The table lists the outward shift of the neighbours and defect formation energy of 16 point defects in crystals that contain ruthenium, as calculated with SevenNet-l3i5 in SevenNet.

\begin{tabular}{lrrrr}
\hline
crystal & crystal structure & defect & mean outward shift of neighbours (Å) & defect formation energy (eV) \\
\hline
ScRu2 & P6\_3/mmc & Ru vacancy (site 2 of 2), cell of 35 atoms & -0.013 & 1.61 \\
Al6NiRu & P-6m2 & Ni-on-Al antisite (next to 7 Al, 1 Ni and 3 Ru), cell of 32 atoms & -0.123 & -1.09 \\
ZnRu2Ge & P4/mmm & Zn vacancy, cell of 31 atoms & -0.037 & 2.32 \\
CoRuSi2 & P2\_1 & Co vacancy, cell of 31 atoms & -0.005 & 0.96 \\
AlRu & CsCl type & Ru-on-Al antisite, cell of 32 atoms & 0.016 & 1.04 \\
Al2Ru & I4/mmm & Al vacancy, cell of 26 atoms & -0.058 & 1.61 \\
Ru & hcp & Ru vacancy, cell of 35 atoms & -0.040 & 1.61 \\
RuMo & WC type & Ru vacancy, cell of 35 atoms & -0.046 & 2.11 \\
TiAlIrRu & Cmm2 & Ir-on-Ru antisite, +3.6\% biaxial strain in the (110) plane, cell of 32 atoms & 0.023 & -0.40 \\
TaNbRu6 & C2/m & Ta vacancy, cell of 31 atoms & -0.089 & 3.19 \\
LiRuSn4 & I4/mcm & Li-on-Ru antisite, cell of 24 atoms & 0.062 & 0.62 \\
PdRuSi4 & R-3m & Ru vacancy, cell of 23 atoms & -0.186 & 1.79 \\
Ta4Ru3W & I4/mmm & Ru vacancy (14-fold site), cell of 31 atoms & -0.021 & 1.77 \\
Ru4SiGe3 & R3 & Ru-on-Si antisite, cell of 32 atoms & 0.158 & 1.86 \\
BaSrRu2O6 & Imm2 & Ru vacancy, cell of 29 atoms & 0.171 & 0.99 \\
Sr2NbRuO6 & I4/m & Sr vacancy, cell of 29 atoms & 0.044 & 4.66 \\
\hline
\end{tabular}

No clear relation between the outward shift of the neighbours and the defect formation energy is seen in this table. The highest defect formation energy in the table is found for the Sr vacancy in Sr2NbRuO6 (4.66 eV), the lowest for the Ni-on-Al antisite in Al6NiRu (−1.09 eV). The mean defect formation energy is 0.29 eV for the 4 crystals that contain aluminium and 1.96 eV for all others.

The defect energies are calculated for neutral defects, with atoms exchanged with the pure elements.